Here 9 films with (11-20) faces appear with their ionisation energy, minimum direct gap and electron affinity, each computed with HSE06 using VASP. The structures come from a prior relaxation with r2SCAN.

\begin{tabular}{lrrrrr}
\hline
crystal & crystal structure & film & ionisation energy (eV) & minimum direct gap (eV) & electron affinity (eV) \\
\hline
GaHgSbTe(11-20) & R3m & 6.6 Å & 5.3 & 1.256 & 4.353 \\
ZnIn4P4S(11-20) & R3m & 4.1 Å & 5.9 & 2.557 & 3.397 \\
ZnSiO3(11-20) & R3m & 11.0 Å & 8.0 & 4.748 & 3.461 \\
GaInP2(11-20) & P3m1 & 10.0 Å & 5.7 & 2.291 & 3.589 \\
Al3GaO6(11-20) & R-3 & 7.3 Å & 8.9 & 4.978 & 3.977 \\
In2SbAs(11-20) & P3m1 & 4.4 Å & 5.5 & 2.194 & 3.353 \\
BaSrO2(11-20) & P-6m2 & 3.6 Å & 2.7 & 1.861 & 1.030 \\
LiSbO3(11-20) & R-3 & 10.4 Å & 8.5 & 3.935 & 4.606 \\
LaLuO3(11-20) & P3m1 & 3.7 Å & 5.4 & 4.180 & 1.381 \\
\hline
\end{tabular}

A higher ionisation energy tends to go with a larger minimum direct gap. Compare ZnIn4P4S(11-20) with LaLuO3(11-20): ZnIn4P4S(11-20) has the higher ionisation energy (5.9 eV versus 5.4 eV) but the smaller minimum direct gap (2.557 eV versus 4.180 eV). Of all entries, Al3GaO6(11-20) reaches the largest minimum direct gap (4.978 eV), while GaHgSbTe(11-20) stays at the smallest (1.256 eV). Compare In2SbAs(11-20) and LaLuO3(11-20): similar ionisation energies (5.5 eV, 5.4 eV), clearly different minimum direct gaps (2.194 eV, 4.180 eV).